**Volume per atom and shear modulus of crystals that contain lanthanum**

This section reports calculated values of the volume per atom and shear modulus for 14 crystals that contain lanthanum. All calculations were carried out in the unnamed code at the PBE level.

| crystal | structure | volume per atom (Å³) | shear modulus (GPa) |
|---|---|---|---|
| LaB5C | P4mm | 9.80 | 131.5 |
| LaYAl2O6 | Imm2 | 10.82 | 101.0 |
| KLaZrSnO6 | I4/mmm | 14.07 | 82.9 |
| LaAl3Pt | I4mm | 20.62 | 43.9 |
| LaY3O6 | Pm | 14.52 | 37.6 |
| La2SiGeO7 | Cm | 15.62 | 33.8 |
| La4N2O3 | Pnnm | 17.75 | 26.7 |
| La4Bi3Sb | Pm-3m | 36.43 | 26.5 |
| LaZn | CsCl type | 26.67 | 25.0 |
| LaZnSbO | P4/nmm | 21.76 | 21.1 |
| La3In | Cu3Au type | 32.74 | 18.1 |
| La2Ge | P6_3/mmc | 28.51 | 16.3 |
| La4Sb2BrClF4 | Pmm2 | 22.95 | 12.3 |
| LaAs | P6_3/mmc | 36.19 | 11.9 |

The shear modulus and the volume per atom show a broad tendency to run in opposite directions. Crystals with a higher shear modulus mostly have a smaller volume per atom. A counterexample is provided by La4Bi3Sb and La4Sb2BrClF4. The former has the higher shear modulus, 26.5 GPa as opposed to 12.3 GPa, but the larger volume per atom, 36.43 Å³ as opposed to 22.95 Å³.

The crystals La4Bi3Sb and LaB5C mark the two ends of the range in volume per atom, with 36.43 Å³ and 9.80 Å³, respectively. For the rest of the table the mean volume per atom is 26.74 Å³, whereas for the 6 crystals that contain oxygen it is 15.76 Å³. The crystals La4N2O3 and La4Bi3Sb have nearly the same shear modulus (26.7 GPa and 26.5 GPa) but clearly different values of volume per atom (17.75 Å³ and 36.43 Å³).